### Computed values for point defects in crystals that contain oxygen: gap between filled and empty levels, distance to the site's neighbours and change in volume per atom

Here we have 6 point defects in crystals that contain oxygen. For each one the table gives the gap between filled and empty levels, distance to the site's neighbours and change in volume per atom. These are calculated values, from PBEsol runs in VASP 6.6.1.

| crystal | crystal structure | defect | gap between filled and empty levels (eV) | mean distance to neighbours (Å) | change in volume (%) |
|---|---|---|---|---|---|
| MnP2O6 | P-31m | N-doped, cell of 27 atoms | 0.018 | 1.7063 | -2.3 |
| CdO | Cmc2_1 | 25% In, +1% biaxial strain in the (11-20) plane | 0.000 | 2.1543 | 0.6 |
| MgZn2O3 | P3m1 | Ag-doped, cell of 36 atoms | 0.000 | 2.2137 | 1.5 |
| TiNbSbO6 | P-1 | 8.33% N | 0.305 | 2.0632 | 1.6 |
| CaZnO2 | P-4m2 | Sn-doped, cell of 32 atoms | 0.475 | 2.2145 | 4.5 |
| SnSiO4 | C222_1 | 6.25% Cl | 0.378 | 2.0949 | 11.6 |

The gap between filled and empty levels and the change in volume per atom tend to rise together in this table. A crystal with a larger gap between filled and empty levels will most often have a larger change in volume per atom. A few may break the pattern. The trend does not hold for every pair. Compare N-doped MnP2O6 with Ag-doped MgZn2O3. The gap between filled and empty levels of N-doped MnP2O6 is 0.018 eV, that of Ag-doped MgZn2O3 is 0.000 eV. But the change in volume per atom of N-doped MnP2O6 is smaller, at -2.3 % against 1.5 %.